**Density of states near the Fermi level and maximum atomic spin moment of crystals that contain nitrogen**

For 9 crystals that contain nitrogen, the density of states near the Fermi level and maximum atomic spin moment were calculated with r2SCAN using the unnamed plane-wave code, and the results are collected in the table below. The geometries used here are not relaxed with the same method as the properties. They come from an earlier relaxation with PBE.

\begin{tabular}{lrrr}
\hline
crystal & structure & DOS within 0.2 eV of the Fermi level (states/eV per atom) & max. spin moment of an atom (μB) \\
\hline
MnFe7N2 & P4/mmm & 0.5 & 3.785 \\
Fe8CN & Fm-3m & 0.6 & 3.141 \\
Fe7CoN2 & P4/mmm & 0.7 & 3.082 \\
ZrNbCrN3 & I4mm & 0.3 & 2.538 \\
Nb4CrN5 & C2/m & 0.4 & 2.329 \\
Zn2Fe6BN & P4/mmm & 0.7 & 2.317 \\
Nb4VN5 & C2/m & 0.5 & 1.500 \\
Sc2Ni2I3N3 & P-6m2 & 0.3 & 1.467 \\
Ni8CN & Fm-3m & 1.3 & 0.823 \\
\hline
\end{tabular}

The largest maximum atomic spin moment in the table belongs to MnFe7N2 (3.785 μB). The smallest maximum atomic spin moment belongs to Ni8CN (0.823 μB). The density of states near the Fermi level and the maximum atomic spin moment do not appear to be related in any consistent way here. If the table is divided according to whether the crystals contain iron, the 4 that do have a mean maximum atomic spin moment of 3.081 μB and the rest 1.731 μB.

Calculations of this kind do not show whether all of these crystals can be made, and some exist only on paper.